### Crystals that contain iron, calculated volume per atom and net spin moment per atom

The volume per atom and net spin moment per atom given here for 9 crystals that contain iron come from PBE+U calculations in VASP 6.6.1. Mean atomic masses follow from the formulas, not from the calculations.

| crystal | structure | volume per atom (Å³) | net moment per atom (μB) | mean atomic mass (u) |
|---|---|---|---|---|
| KFe2F7 | Cmmm | 13.2 | 0.000 | 28.4 |
| Sr4V2Fe7O17 | C2 | 13.0 | 0.267 | 37.2 |
| KFeRuF6 | Imma | 16.3 | 0.556 | 34.4 |
| FeNiSi2O6 | C2/c | 10.8 | 0.600 | 26.7 |
| MgTl2FeF7 | Imma | 15.9 | 0.455 | 56.5 |
| AlFeAg2F7 | Imma | 13.5 | 0.000 | 39.2 |
| Na6Mn2FeO6 | C2/c | 13.8 | 0.000 | 26.6 |
| MgV4FeO8 | I-4m2 | 11.3 | 0.286 | 29.4 |
| RbFeCoF6 | C2/m | 16.1 | 0.333 | 34.9 |

No clear link between net spin moment per atom and volume per atom appears here.